### Crystals that contain thallium: elastic constant C12, density, mean nearest-neighbour distance and Debye temperature

Take 12 crystals that contain thallium. Their elastic constant C12, density, mean nearest-neighbour distance and Debye temperature, as listed below, were obtained from r2SCAN calculations in VASP.

```
crystal             C12 (GPa)  density (g/cm³)  mean nearest-neighbour distance (Å)  elastic Debye temperature (K)
KTlI2 (P-3m1)           11.51            4.644                               3.5439                          105.4
LaTlHg2 (Heusler)       52.39           11.552                               3.2633                          110.1
CaTl3 (Cu3Au type)      29.54            9.638                               3.4140                          133.8
YTl3 (Cu3Au type)       45.07           10.980                               3.3483                          142.4
KTlCl2 (P-3m1)          16.58            4.062                               3.1628                          146.5
InTlSe2 (I4/mcm)        16.86            6.873                               2.8308                          155.0
TlAs (zinc blende)      37.19            7.542                               2.7131                          179.6
Ti3TlN (Pm-3m)         163.33            8.144                               2.2711                          185.0
GaTlSb2 (P-4m2)         20.41            6.530                               2.7361                          189.8
LuTlSe2 (R-3m)          22.04            7.942                               2.9482                          198.7
Y3TlP4 (Pm-3m)          37.02            5.333                               2.8503                          339.0
Sc3TlC (Pm-3m)          42.09            6.218                               2.4600                          466.4
```

In the table, Ti3TlN has the highest elastic constant C12. That value is 163.33 GPa. At the other end sits KTlI2, with 11.51 GPa. Put the density next to the elastic constant C12. Where the density is higher, the elastic constant C12 is mostly higher as well. Not every pair follows this. For LuTlSe2, the density is 7.942 g/cm³, above the 6.218 g/cm³ of Sc3TlC. But the elastic constant C12 of LuTlSe2 is 22.04 GPa, which is lower than the 42.09 GPa of Sc3TlC.